## Computed mean nearest-neighbour distance, band gap and density of crystals of three elements

The table lists the mean nearest-neighbour distance, band gap and density of 14 crystals of three elements, calculated with RPBE in GPAW.

| crystal | structure | mean nearest-neighbour distance (Å) | band gap (eV) | density (g/cm³) |
|---|---|---|---|---|
| SrAuAs | P6_3/mmc | 2.907 | 0.00 | 7.503 |
| GaInSb2 | P3m1 | 2.773 | 0.00 | 5.187 |
| Ge2SnPb | P-4m2 | 2.751 | 0.00 | 6.007 |
| TaAl4W | P4/mmm | 2.740 | 0.00 | 8.023 |
| Cu2SnBi | P-6m2 | 2.688 | 0.00 | 8.794 |
| Cu2AgSn | P-6m2 | 2.608 | 0.00 | 7.656 |
| Al2CoRu | P4/mmm | 2.565 | 0.00 | 6.841 |
| AlInP2 | P3m1 | 2.450 | 1.45 | 3.520 |
| GaInN2 | R-3m | 2.231 | 0.38 | 7.617 |
| TaNbC2 | P-6 | 2.177 | 0.00 | 9.971 |
| YAlO3 | R-3c | 1.993 | 5.09 | 5.109 |
| AlGa2N3 | I-4m2 | 1.964 | 2.03 | 4.845 |
| SiGe3O8 | Pmm2 | 1.861 | 1.62 | 5.411 |
| CdCO3 | R-3c | 1.516 | 2.56 | 4.577 |

There is an inverse tendency: where the band gap is larger, the mean nearest-neighbour distance is usually smaller. Compare AlInP2 and TaNbC2: the band gap is 1.45 eV for AlInP2 and 0.00 eV for TaNbC2, so AlInP2 has the larger band gap. Its mean nearest-neighbour distance is nevertheless larger, at 2.450 Å against 2.177 Å. Across the table, SrAuAs is at the top end of the mean nearest-neighbour distance range with 2.907 Å, and CdCO3 is at the bottom end with 1.516 Å.